# Calculated effective electron mass, effective hole mass and band gap for crystals that contain gallium

For this part of the report, 15 crystals that contain gallium were calculated with r2SCAN+D3(BJ) in GPAW, and their effective electron mass, effective hole mass and band gap are given in the table. Before these calculations, all structures had been relaxed with PBEsol. Unlike the other columns, the mean atomic mass did not come from the calculations, since it follows from the formula alone.

<table>
<tr><th>crystal</th><th>structure</th><th>electron mass (mₑ)</th><th>hole mass (mₑ)</th><th>band gap (eV)</th><th>mean atomic mass (u)</th></tr>
<tr><td>LiGaTe2</td><td>I-42d</td><td>0.5</td><td>0.374</td><td>2.0</td><td>83.0</td></tr>
<tr><td>Li2AlGaTe4</td><td>I-4</td><td>0.5</td><td>0.420</td><td>2.0</td><td>77.6</td></tr>
<tr><td>AlGa5P6</td><td>P3m1</td><td>0.3</td><td>0.253</td><td>1.9</td><td>46.8</td></tr>
<tr><td>GaBP2</td><td>P3m1</td><td>0.3</td><td>0.323</td><td>0.5</td><td>35.6</td></tr>
<tr><td>GaBP2</td><td>P-4m2</td><td>0.3</td><td>0.243</td><td>0.6</td><td>35.6</td></tr>
<tr><td>AlGaHgS4</td><td>I-4</td><td>0.2</td><td>0.463</td><td>2.4</td><td>60.8</td></tr>
<tr><td>BaSrGa4Te8</td><td>C2</td><td>0.2</td><td>0.282</td><td>0.4</td><td>108.9</td></tr>
<tr><td>Al3Ga3As4P2</td><td>Cm</td><td>0.2</td><td>0.233</td><td>1.7</td><td>54.3</td></tr>
<tr><td>LiGa2AgTe4</td><td>I-4</td><td>0.2</td><td>0.308</td><td>1.5</td><td>95.6</td></tr>
<tr><td>Al2Ga2SbAs3</td><td>Amm2</td><td>0.2</td><td>0.181</td><td>0.7</td><td>67.5</td></tr>
<tr><td>Ga2InAsP2</td><td>P3m1</td><td>0.1</td><td>0.179</td><td>1.1</td><td>65.2</td></tr>
<tr><td>Ga6SbAs3P2</td><td>Cm</td><td>0.1</td><td>0.157</td><td>0.7</td><td>68.9</td></tr>
<tr><td>GaAgTe2</td><td>I-42d</td><td>0.1</td><td>0.164</td><td>0.8</td><td>108.2</td></tr>
<tr><td>Al2Ga3In3As8</td><td>Pm</td><td>0.1</td><td>0.150</td><td>0.7</td><td>75.4</td></tr>
<tr><td>AlGaInAs3</td><td>P3m1</td><td>0.1</td><td>0.141</td><td>0.7</td><td>72.7</td></tr>
</table>

I found that a larger effective electron mass usually went together with a larger effective hole mass. This did not hold for AlGa5P6 and AlGaHgS4. The effective electron mass of AlGa5P6 was larger, 0.3 mₑ against 0.2 mₑ, yet its effective hole mass was smaller, 0.253 mₑ against 0.463 mₑ. These calculations did not show whether all of these crystals can actually be made, and some of them exist only on paper.